VASP calculations at the PBE level supplied the mean nearest-neighbour distance, density and density of states near the Fermi level of the 9 crystals that contain tantalum collected here.

| crystal | structure | mean nearest-neighbour distance (Å) | density (g/cm³) | DOS within 0.2 eV of the Fermi level (states/eV per atom) |
|---|---|---|---|---|
| TaMo2Si6 | C222 | 2.5571 | 7.18 | 0.3 |
| Ti4TaC5 | I4/mmm | 2.1514 | 6.89 | 0.2 |
| Ta4CN2 | I4/mmm | 2.1622 | 14.92 | 0.4 |
| TiTa3Si4 | Pm-3m | 2.5693 | 8.60 | 0.6 |
| TaAl6W | C2/m | 2.7066 | 7.02 | 0.4 |
| TiTa2WSi4 | Pmm2 | 2.6267 | 9.45 | 0.4 |
| TaNb4C5 | R-3m | 2.2374 | 9.04 | 0.4 |
| TaNb | P2_1/m | 2.8451 | 12.50 | 1.4 |
| Ta4CN3 | Cmmm | 2.1886 | 14.72 | 0.3 |

Across the table, mean nearest-neighbour distances run from 2.1514 Å for Ti4TaC5 to 2.8451 Å for TaNb. In most rows, mean nearest-neighbour distance and density of states near the Fermi level move together: a larger mean nearest-neighbour distance usually comes with a higher density of states near the Fermi level. The rule does not hold for every pair. TaMo2Si6 has a larger mean nearest-neighbour distance than Ta4CN2 (2.5571 Å against 2.1622 Å), yet a lower density of states near the Fermi level (0.3 states/eV per atom against 0.4 states/eV per atom). Comparing TaAl6W with TiTa3Si4 gives one more exception. The larger mean nearest-neighbour distance belongs to TaAl6W, at 2.7066 Å against 2.5693 Å, but its density of states near the Fermi level of 0.4 states/eV per atom is still lower than the 0.6 states/eV per atom of TiTa3Si4.